The table below gives the shear modulus, minimum optical phonon frequency and longitudinal speed of sound of 10 crystals of four elements. All values were calculated with PET-OMAD-S in UPET 0.3.1.

| crystal | structure | shear modulus (GPa) | min. optical phonon at Γ (cm⁻¹) | longitudinal speed of sound (km/s) |
|---|---|---|---|---|
| Ga3InB2As6 | P3m1 | 40 | 33 | 4.8 |
| AlGaAg2S4 | I-4 | 19 | 35 | 4.7 |
| MgCu2GeSe4 | I-4 | 23 | 60 | 4.3 |
| GaCuSeS | Cc | 30 | 66 | 4.7 |
| AlGaSbAs | I2_12_12_1 | 33 | 67 | 4.6 |
| ZnCu2PbS4 | I-42m | 24 | 70 | 4.3 |
| HfWMoC3 | P3m1 | 144 | 90 | 6.2 |
| ScAl2GaN4 | R-3m | 162 | 130 | 9.4 |
| Nb3V3CN5 | Cm | 171 | 181 | 8.5 |
| Zr3Ti2VC6 | C2/m | 164 | 183 | 8.6 |

No crystal in the table exceeds the minimum optical phonon frequency of Zr3Ti2VC6, which is 183 cm⁻¹, and none falls below that of Ga3InB2As6, which is 33 cm⁻¹. Crystals with a higher shear modulus mostly have a higher minimum optical phonon frequency as well. Compare Ga3InB2As6 with ZnCu2PbS4. The shear modulus of Ga3InB2As6 is higher (40 GPa against 24 GPa), while its minimum optical phonon frequency is lower (33 cm⁻¹ against 70 cm⁻¹), contrary to the tendency. If we separate the 3 crystals that contain carbon from the rest, their mean minimum optical phonon frequency is 151 cm⁻¹, against 66 cm⁻¹ for the rest.